### Debye temperature and maximum zone-centre phonon frequency without LO shift across crystals that contain zinc

Below are Debye temperature and maximum zone-centre phonon frequency without LO shift of 15 crystals that contain zinc. The values come from MACE-MPA-0 calculations run in MACE.

```
crystal         structure  elastic Debye temperature (K)  max. phonon at Γ, no LO shift (cm⁻¹)
Zn3SiO5            P4/nmm                            480                                   946
ZnP2               Pna2_1                            372                                   377
Sc2Zn4FeGe2        I4/mmm                            339                                   248
EuZnS2               R-3m                            201                                   263
ZnSiCl6               R-3                            224                                   323
ZnGaAu       half-Heusler                            111                                   135
MgZn3F8              Immm                            450                                   483
ZnNiSe2              R-3m                            281                                   161
Mg6ZnS7              R-3m                            489                                   397
Zn12WMo              R-3m                            372                                   264
Zn3CdO4             P-43m                            337                                   489
ZnPdRuPb             P4mm                            199                                   147
Mg2Zn5O7              R3m                            443                                   552
Zn4TeS3              P3m1                            274                                   303
ZnCdW2O8               P2                            332                                   844
```

Of all entries, Zn3SiO5 shows the highest maximum zone-centre phonon frequency without LO shift (946 cm⁻¹) and ZnGaAu the lowest (135 cm⁻¹). As a rule, the Debye temperature is higher in crystals whose maximum zone-centre phonon frequency without LO shift is higher. An exception: ZnSiCl6 has a higher maximum zone-centre phonon frequency without LO shift than Sc2Zn4FeGe2 (323 cm⁻¹, 248 cm⁻¹), while its Debye temperature of 224 K is lower than the 339 K of Sc2Zn4FeGe2. With maximum zone-centre phonon frequency without LO shift of 263 cm⁻¹ and 264 cm⁻¹, EuZnS2 and Zn12WMo are near twins in that respect. In Debye temperature they differ: 201 K and 372 K.